The table below gives calculated values of the Fermi velocity and density of states near the Fermi level for 14 crystals of two elements. All calculations used optB88-vdW as implemented in VASP. Prior to these calculations, all structures were relaxed with PBEsol.

| crystal | mean Fermi velocity (×10⁵ m/s) | DOS within 0.2 eV of the Fermi level (states/eV per atom) |
|---|---|---|
| In3Cu (Cu3Au type) | 13.16 | 0.4 |
| NiPd (CsCl type) | 3.09 | 1.6 |
| CoPd (WC type) | 3.28 | 1.0 |
| TeSe (wurtzite) | 3.24 | 0.4 |
| CoPt (WC type) | 3.66 | 1.0 |
| FeNi (P4/mmm) | 4.35 | 0.6 |
| Zr2Ag (I4/mmm) | 4.09 | 0.7 |
| Au3Sb (Pmm2) | 8.22 | 0.3 |
| VSi2 (I4/mmm) | 4.94 | 0.4 |
| MnSi (CsCl type) | 3.99 | 1.0 |
| NbSi2 (I4/mmm) | 6.56 | 0.3 |
| In3Cu (I4/mmm) | 12.62 | 0.4 |
| NiPd (R-3m) | 2.90 | 1.6 |
| CoAg (P3m1) | 4.51 | 0.6 |

Of all entries, In3Cu (Cu3Au type) has the highest Fermi velocity (13.16 ×10⁵ m/s) and NiPd (R-3m) the lowest (2.90 ×10⁵ m/s). Across the table, Fermi velocity and density of states near the Fermi level broadly move in opposite directions. For Zr2Ag and TeSe, the trend does not hold: the Fermi velocity is 4.09 ×10⁵ m/s for Zr2Ag and 3.24 ×10⁵ m/s for TeSe, whereas the density of states near the Fermi level is 0.7 states/eV per atom and 0.4 states/eV per atom, respectively, so the density of states near the Fermi level of Zr2Ag is higher. Separating the 3 crystals that contain palladium from the rest gives mean Fermi velocities of 3.09 ×10⁵ m/s and 6.30 ×10⁵ m/s, respectively. Although their Fermi velocities are almost equal, 3.28 ×10⁵ m/s for CoPd and 3.24 ×10⁵ m/s for TeSe, the densities of states near the Fermi level differ markedly: 1.0 states/eV per atom against 0.4 states/eV per atom.